Below are 9 crystals of space group Cmce. We calculated their density and band gap with PBEsol, using the unnamed code.

| crystal | density (g/cm³) | band gap (eV) |
|---|---|---|
| LaBi2 | 9.7 | 0.00 |
| SnBi | 9.5 | 0.00 |
| CuAgN | 7.8 | 0.00 |
| In | 6.7 | 0.00 |
| Sr2SnO4 | 5.8 | 2.99 |
| LaSO | 5.5 | 1.33 |
| Ba3AlAs3 | 5.0 | 0.58 |
| Ba4P2O | 4.9 | 0.91 |
| Ca2PN3 | 3.4 | 2.63 |

- Crystals with a larger band gap tend to have a lower density.
- Compare Sr2SnO4 (band gap 2.99 eV, density 5.8 g/cm³) with Ba4P2O (band gap 0.91 eV, density 4.9 g/cm³). Sr2SnO4 has the larger band gap, yet the higher density.
- LaBi2 has the highest density in the table, with 9.7 g/cm³. Ca2PN3 has the lowest density, with 3.4 g/cm³.